Band gaps of crystals with the rock-salt structure

Below are the band gaps of 7 crystals with the rock-salt structure. None of these numbers are measured. They come from RPBE+D4 calculations done in VASP 6.6.1. The mean atomic mass in the table is not a calculated result. It follows directly from the formula.

| crystal | mean atomic mass (u) | band gap (eV) |
|---|---|---|
| AgBr | 94 | 0.8 |
| CaSe | 60 | 2.1 |
| CdTe | 120 | 0.0 |
| NaF | 21 | 6.2 |
| PbS | 120 | 0.5 |
| SnTe | 123 | 0.7 |
| SnSe | 99 | 0.7 |

If you compare mean atomic masses and band gaps, the crystals with the higher mean atomic masses mostly have the smaller band gaps. SnTe goes against this. Its mean atomic mass is higher than that of CdTe (123 u against 120 u), yet its band gap is larger (0.7 eV against 0.0 eV). The largest band gap in the table belongs to NaF (6.2 eV), and the smallest to CdTe (0.0 eV).